**Films with (11-20) faces: calculated work function, band gap and mean nearest-neighbour distance**

In the table, calculated values of the work function, band gap and mean nearest-neighbour distance are given for 8 films with (11-20) faces. The calculations were performed with VASP at the PBEsol level.

```json
[
  {"crystal": "ZrTe(11-20)", "crystal structure": "NiAs type", "film": "7.4 Å", "work function (eV)": 3.80, "band gap (eV)": 0.0, "mean nearest-neighbour distance (Å)": 2.81},
  {"crystal": "Mg4SiGe(11-20)", "crystal structure": "R-3m", "film": "6.7 Å", "work function (eV)": 4.14, "band gap (eV)": 0.0, "mean nearest-neighbour distance (Å)": 2.71},
  {"crystal": "TaP(11-20)", "crystal structure": "WC type", "film": "8.2 Å", "work function (eV)": 4.25, "band gap (eV)": 0.0, "mean nearest-neighbour distance (Å)": 2.48},
  {"crystal": "Bi(11-20)", "crystal structure": "R-3m", "film": "11.3 Å", "work function (eV)": 4.27, "band gap (eV)": 0.0, "mean nearest-neighbour distance (Å)": 2.98},
  {"crystal": "TaN(11-20)", "crystal structure": "WC type", "film": "8.8 Å", "work function (eV)": 4.49, "band gap (eV)": 0.0, "mean nearest-neighbour distance (Å)": 2.14},
  {"crystal": "Al4Ag3(11-20)", "crystal structure": "R3m", "film": "4.4 Å", "work function (eV)": 4.49, "band gap (eV)": 0.0, "mean nearest-neighbour distance (Å)": 2.59},
  {"crystal": "NiSb(11-20)", "crystal structure": "NiAs type", "film": "5.9 Å", "work function (eV)": 4.62, "band gap (eV)": 0.0, "mean nearest-neighbour distance (Å)": 2.51},
  {"crystal": "CoPtO2(11-20)", "crystal structure": "R-3m", "film": "7.0 Å", "work function (eV)": 4.64, "band gap (eV)": 0.0, "mean nearest-neighbour distance (Å)": 1.89}
]
```

Of all entries, Bi(11-20) has the largest mean nearest-neighbour distance and CoPtO2(11-20) the smallest, with 2.98 Å and 1.89 Å respectively. A larger mean nearest-neighbour distance is, in most cases, accompanied by a smaller work function. Bi(11-20) goes against this: its mean nearest-neighbour distance is larger than that of Mg4SiGe(11-20) (2.98 Å against 2.71 Å), yet its work function is larger (4.27 eV against 4.14 eV).